This table holds calculated density of states near the Fermi level and mean nearest-neighbour distance for 8 crystals that contain gallium. The method is LDA, and the program is GPAW 26.7.0. The mean atomic mass is not a calculated result. It follows from the formula.

<table>
<tr><th>crystal</th><th>DOS within 0.2 eV of the Fermi level (states/eV per atom)</th><th>mean atomic mass (u)</th><th>mean nearest-neighbour distance (Å)</th></tr>
<tr><td>Al3Ga2 (Immm)</td><td>0.38</td><td>44</td><td>2.764</td></tr>
<tr><td>GaGeSbS4 (I-4m2)</td><td>0.21</td><td>56</td><td>2.529</td></tr>
<tr><td>MgGa5 (P-6m2)</td><td>0.39</td><td>62</td><td>2.800</td></tr>
<tr><td>LiGa2Pd (Heusler)</td><td>0.21</td><td>63</td><td>2.607</td></tr>
<tr><td>GaCuSe2 (I4_1/amd)</td><td>0.40</td><td>73</td><td>2.570</td></tr>
<tr><td>Ga3Te (Fm-3m)</td><td>0.54</td><td>84</td><td>2.998</td></tr>
<tr><td>Hf3Ga3In2 (P-6m2)</td><td>0.56</td><td>122</td><td>2.847</td></tr>
<tr><td>GaAu (P4/nmm)</td><td>0.29</td><td>133</td><td>2.573</td></tr>
</table>

Crystals with a higher density of states near the Fermi level mostly have a larger mean nearest-neighbour distance too. GaCuSe2 and Al3Ga2 go against this. GaCuSe2 has the higher density of states near the Fermi level, 0.40 states/eV per atom to 0.38 states/eV per atom, while its mean nearest-neighbour distance of 2.570 Å is smaller than the 2.764 Å of Al3Ga2.